## Gold-doped crystals that contain silicon compared by change in volume per atom, substitution energy and distance to the site's neighbours

Calculations with PBEsol in the unnamed code gave the change in volume per atom, substitution energy and distance to the site's neighbours of the 11 gold-doped crystals that contain silicon in this table.

| crystal | crystal structure | defect | change in volume (%) | substitution energy (eV) | mean distance to neighbours (Å) |
|---|---|---|---|---|---|
| Si3N4 | P31c | Au-doped, cell of 28 atoms | 2.875 | 9.54 | 2.07 |
| SiC | zinc blende | Au-doped, cell of 54 atoms | 1.359 | 5.81 | 2.11 |
| CdSiP2 | I-42d | Au-doped, cell of 40 atoms | −0.822 | 0.76 | 2.43 |
| CdCuAgSiS4 | I-4 | Au-doped, cell of 32 atoms | −0.784 | 1.63 | 2.47 |
| CuAgHgSiSe4 | I-4 | Au-doped, cell of 32 atoms | −1.003 | 0.77 | 2.59 |
| Co2PdPtSi4 | Pm | Au-doped, cell of 32 atoms | 2.197 | 1.71 | 2.62 |
| Co3IrSi4 | R3 | Au-doped, cell of 32 atoms | 1.068 | 2.61 | 2.63 |
| WSi2 | P6_222 | Au-doped, cell of 27 atoms | 2.017 | 1.39 | 2.67 |
| Ta2Si | I4/mcm | Au-doped, cell of 24 atoms | 1.682 | 2.00 | 2.67 |
| ZnCu2SiTe4 | I-42m | Au-doped, cell of 32 atoms | 0.179 | 0.70 | 2.69 |
| PdPtSiGe | Pm | Au-doped, cell of 32 atoms | 0.757 | 1.53 | 2.73 |

Of these, Au-doped Si3N4 has the highest substitution energy (9.54 eV) and Au-doped ZnCu2SiTe4 the lowest substitution energy (0.70 eV). As a tendency, the change in volume per atom is larger where the substitution energy is higher. Au-doped SiC breaks this tendency: its substitution energy is higher than that of Au-doped Co2PdPtSi4 (5.81 eV against 1.71 eV), yet its change in volume per atom is smaller (1.359 % against 2.197 %).

Defect energies here are for neutral defects, with atoms exchanged with the pure elements.